### Point defects in crystals that contain tin: computed maximum gap near the Fermi level and distance to the site's neighbours

The following maximum gap near the Fermi level and distance to the site's neighbours of 15 point defects in crystals that contain tin were calculated with the unnamed code at the PBE+D3(BJ) level.

| crystal | crystal structure | defect | max. gap near the Fermi level (eV) | mean distance to neighbours (Å) |
|---|---|---|---|---|
| ZrSnSe4 | P-3m1 | 11.1% In | 0.203 | 2.78 |
| TiSnSe2S2 | P3m1 | Sb-doped, cell of 24 atoms | 0.262 | 2.65 |
| ZnSn3O4 | Pmm2 | Cl-doped, cell of 32 atoms | 0.269 | 2.34 |
| GeSnSe2S2 | Pm | Al-doped, cell of 24 atoms | 0.283 | 2.52 |
| Zr2Sn2Se5S3 | Cm | Br-doped, cell of 24 atoms | 0.287 | 2.88 |
| SnSeS | P3m1 | N-doped, cell of 36 atoms | 0.297 | 2.24 |
| ZrSn2SeS5 | P3m1 | 2.86% As | 0.326 | 2.68 |
| Hf2Sn2Se3S5 | Cm | P-doped, cell of 24 atoms | 0.339 | 2.56 |
| Sn2Se3S | P3m1 | 5.56% Bi | 0.390 | 2.84 |
| PtSnSeS3 | P3m1 | I-doped, −0.8% biaxial strain in the (0001) plane, cell of 24 atoms | 0.591 | 3.01 |
| HfSnS4 | P-3m1 | 25% Al | 0.674 | 2.45 |
| SnSbPS6 | R3 | In-doped, cell of 36 atoms | 0.720 | 2.67 |
| Sn3Se2S4 | P-3m1 | Br-doped, cell of 36 atoms | 0.722 | 2.88 |
| SnO | Pmn2_1 | F-doped, cell of 32 atoms | 1.167 | 2.37 |
| MgSnO2 | Pm | Ga-doped, cell of 24 atoms | 1.611 | 1.95 |

The maximum gap near the Fermi level of Ga-doped MgSnO2, 1.611 eV, is the largest maximum gap near the Fermi level listed, while that of ZrSnSe4 with 11.1% In, 0.203 eV, is the smallest maximum gap near the Fermi level. In this set, distances to the site's neighbours and maximum gaps near the Fermi level vary without any clear connection.

A close distance to the site's neighbours, 2.34 Å against 2.37 Å, does not give Cl-doped ZnSn3O4 and F-doped SnO a close maximum gap near the Fermi level, which is 0.269 eV against 1.167 eV. Averaged over the 3 crystals that contain oxygen, the maximum gap near the Fermi level is 1.016 eV, compared with 0.424 eV for the rest.